**Overview of maximum atomic orbital moment and maximum atomic spin moment for point defects in crystals that contain cobalt**

The table below lists the maximum atomic orbital moment and maximum atomic spin moment of 8 point defects in crystals that contain cobalt, all calculated with PBEsol+SOC in VASP. The structures used here come from an earlier relaxation with r2SCAN.

```
crystal    crystal structure                      defect  max. orbital moment of an atom (μB)  max. spin moment of an atom (μB)
Fe3Co5Pd2               P3m1                    16.7% Al                                0.100                             2.714
Co3W                P6_3/mmc  Nb-doped, cell of 24 atoms                                0.014                             0.363
CoPtO2                  R-3m                      25% Ni                                0.066                             0.935
Co3Si               P6_3/mmc  Ga-doped, cell of 24 atoms                                0.048                             1.085
CoSi                   P2_13  Au-doped, cell of 32 atoms                                0.003                             0.106
BaCo2Ge2              I4/mmm                      25% Zn                                0.063                             0.649
La2MgCoO6                R-3  Rh-doped, cell of 40 atoms                                0.123                             0.691
Co                       fcc  Sb-doped, cell of 27 atoms                                0.078                             1.676
```

Of all crystals in the table, Fe3Co5Pd2 with 16.7% Al has the largest maximum atomic spin moment (2.714 μB) and Au-doped CoSi the smallest maximum atomic spin moment (0.106 μB). There is a rough trend that the maximum atomic orbital moment is larger where the maximum atomic spin moment is larger. The trend breaks for Ga-doped Co3Si and Rh-doped La2MgCoO6. Ga-doped Co3Si has a maximum atomic spin moment of 1.085 μB and Rh-doped La2MgCoO6 one of 0.691 μB, yet the maximum atomic orbital moment is 0.048 μB for Ga-doped Co3Si and 0.123 μB for Rh-doped La2MgCoO6, so smaller for Ga-doped Co3Si.